The table below lists the basal-plane lattice thermal conductivity at 300 K and density of 14 crystals of space group P-3m1, calculated with PBEsol in GPAW.

```
crystal     basal-plane lattice thermal conductivity at 300 K (W/(m K))  density (g/cm³)
MgBe2N2                                                              47            3.052
SiGe3                                                                41            4.612
CaBe2As2                                                             35            3.975
CaBe2P2                                                              28            2.534
MgAl2C2                                                              20            2.971
CaMg2P2                                                               8            2.364
BaCd2P2                                                               6            5.690
CaZn2As2                                                              6            5.228
BaCd2As2                                                              4            6.367
CaCd2P2                                                               4            5.018
SrCd2As2                                                              3            6.146
CaCd2As2                                                              3            5.879
BaCaLi2Bi2                                                            2            5.903
MgPb2Se3                                                              1            7.290
```

Where the basal-plane lattice thermal conductivity at 300 K is higher, the density is usually lower. Compare SiGe3 and CaMg2P2. The basal-plane lattice thermal conductivity at 300 K of SiGe3 (41 W/(m K)) is higher than that of CaMg2P2 (8 W/(m K)), but the density of SiGe3 (4.612 g/cm³) is higher than that of CaMg2P2 (2.364 g/cm³). MgBe2N2 has the highest basal-plane lattice thermal conductivity at 300 K in the set, at 47 W/(m K), while the lowest basal-plane lattice thermal conductivity at 300 K belongs to MgPb2Se3, at 1 W/(m K).